Calculated minimum direct gaps of crystals that contain nitrogen

Below are 20 crystals that contain nitrogen with their minimum direct gaps. We computed them with G0W0@PBEsol, using VASP 6.6.1. The structures were relaxed beforehand with PBE. Unlike the other columns, the mean atomic mass follows directly from the formula.

```
crystal      structure  minimum direct gap (eV)  mean atomic mass (u)
Ca2HN            P-3m1                      2.6                 23.79
AlGa2In3N6        P31m                      1.0                 49.58
Sc2GaN3          P-3m1                      3.1                 33.61
Sc3AlN4          P-6m2                      2.9                 27.23
Sc3InN4          P-43m                      2.9                 38.21
ScIn3N4          P-43m                      1.6                 55.68
Sc2InN3         I4/mmm                      1.6                 41.13
Al3BN4            P3m1                      5.7                 18.47
ZrHfSi2N4O2         P1                      4.5                 41.39
Ga2InN3           Imm2                      1.2                 49.38
Ga3InN4           P3m1                      1.3                 47.50
Sc2AlInN4           Cm                      2.7                 35.97
YScGa4N6            Cm                      3.6                 41.40
Al2InBN4          P3m1                      2.1                 29.45
ScAlN2             R3m                      4.2                 24.99
Ca2NCl           P-3m1                      3.4                 32.40
ZrGeN2            R-3m                      1.6                 47.97
GaAl3N4           Pmm2                      4.7                 25.84
InBN2            P-4m2                      1.4                 38.41
GaAlN2             R3m                      3.9                 31.18
```

Crystals with a higher mean atomic mass mostly have a smaller minimum direct gap. The trend fails for ZrHfSi2N4O2 and Ca2HN. ZrHfSi2N4O2 has the higher mean atomic mass of the two, 41.39 u against 23.79 u. Still, its minimum direct gap is larger, at 4.5 eV against 2.6 eV. Of the crystals, 9 contain indium. Their mean minimum direct gap is 1.8 eV, against 3.7 eV for the others. Whether every crystal here can be made is not clear from these calculations. Some are hypothetical.